For 10 crystals that contain nitrogen, we calculated the density and mean nearest-neighbour distance with PET-OMAD-S, using UPET, and the results are collected in the table below.

```
crystal    structure  density (g/cm³)  mean nearest-neighbour distance (Å)
ZrSi4GeN8         Pm              3.9                               1.7714
YAlGaN3           Cm              5.0                               1.9698
TaNb2N3       I4/mmm             10.7                               2.1487
ScGaN2         P-3m1              5.8                               2.1669
Sc5AlN6         C2/m              4.3                               2.1752
HfNb2CN2      I4/mmm             10.1                               2.1808
Hf3Nb2N5        R-3m             11.9                               2.2166
Zr3Hf3N4        C2/m             10.4                               2.2477
La2Sc3N5        Immm              5.9                               2.2618
LuN        rock salt             12.4                               2.3320
```

The largest mean nearest-neighbour distance in the table belongs to LuN (2.3320 Å), and the smallest belongs to ZrSi4GeN8 (1.7714 Å). There is a broad tendency for the mean nearest-neighbour distance to be larger in crystals whose density is higher. The trend does not hold for TaNb2N3 and La2Sc3N5. Although the density of TaNb2N3, 10.7 g/cm³, is higher than that of La2Sc3N5, 5.9 g/cm³, its mean nearest-neighbour distance is smaller, at 2.1487 Å against 2.2618 Å.

Calculations of this kind do not show whether all of these crystals can be made, and some of them exist only on paper.